**Computed densities of states near the Fermi level for crystals of two elements**

For 12 crystals of two elements, the densities of states near the Fermi level come from calculations with PBE in FLEUR MaX-R8.1. The table collects them. These calculations start from structures relaxed with a different method, PBEsol. The mean atomic mass comes from the formula, not from the calculations.

| crystal | DOS within 0.2 eV of the Fermi level (states/eV per atom) | mean atomic mass (u) |
|---|---|---|
| NiS (NiAs type) | 0.628 | 45 |
| V3Sn (Pm-3n) | 1.437 | 68 |
| Al3Ir (P-6m2) | 0.419 | 68 |
| NiRu (C2/m) | 1.183 | 80 |
| NiTe (P6_3/mmc) | 0.587 | 93 |
| SnSe (NiAs type) | 0.201 | 99 |
| AgMo (P2_1/m) | 0.530 | 102 |
| NiSn4 (Ccce) | 0.374 | 107 |
| WMo7 (Im-3m) | 0.547 | 107 |
| AuPd2 (Cmcm) | 1.227 | 137 |
| ZrPt (Cmcm) | 0.438 | 143 |
| Nb3W5 (R32) | 0.779 | 150 |

The highest density of states near the Fermi level belongs to V3Sn, at 1.437 states/eV per atom. The lowest belongs to SnSe, at 0.201 states/eV per atom. The data give no clear trend between the density of states near the Fermi level and the mean atomic mass.